None of the numbers below were measured. The mean nearest-neighbour distance and density of these 13 crystals of three elements were calculated with AM05 in VASP. The average atomic mass comes from the chemical formula rather than from the calculations.

\begin{tabular}{lrrrr}
\hline
crystal & structure & mean nearest-neighbour distance (Å) & mean atomic mass (u) & density (g/cm³) \\
\hline
Na2GeO3 & Cmc2\_1 & 1.935 & 27.77 & 3.26 \\
ZrHfN2 & P3m1 & 2.254 & 74.43 & 10.72 \\
TiRu2W & P4/mmm & 2.619 & 108.46 & 12.64 \\
K2MgH4 & I4/mmm & 2.234 & 15.22 & 1.61 \\
WMoN2 & P-3m1 & 2.162 & 76.95 & 13.01 \\
Al2RhRu & P4/mmm & 2.564 & 64.49 & 8.17 \\
ZrTiSi4 & F222 & 2.586 & 41.91 & 4.65 \\
Ta3VO10 & Amm2 & 1.823 & 53.84 & 5.43 \\
InCo3C & Pm-3m & 2.043 & 60.73 & 9.38 \\
Ta2CuRu & I4/mmm & 2.741 & 131.63 & 14.67 \\
Ge2SnSe3 & P-3m1 & 2.827 & 83.48 & 5.99 \\
SrRuO3 & cubic perovskite & 2.118 & 47.34 & 6.56 \\
InPbTe2 & P4/mmm & 3.170 & 144.31 & 7.52 \\
\hline
\end{tabular}

Of all the crystals here, InPbTe2 has the largest mean nearest-neighbour distance (3.170 Å) and Ta3VO10 the smallest (1.823 Å). Crystals with a higher mean atomic mass tend to have a larger mean nearest-neighbour distance as well, though not in every case. Not every crystal fits. WMoN2 has a mean atomic mass of 76.95 u and ZrTiSi4 one of 41.91 u, so the mean atomic mass of WMoN2 is higher. Yet the mean nearest-neighbour distance of WMoN2 is smaller: 2.162 Å against 2.586 Å.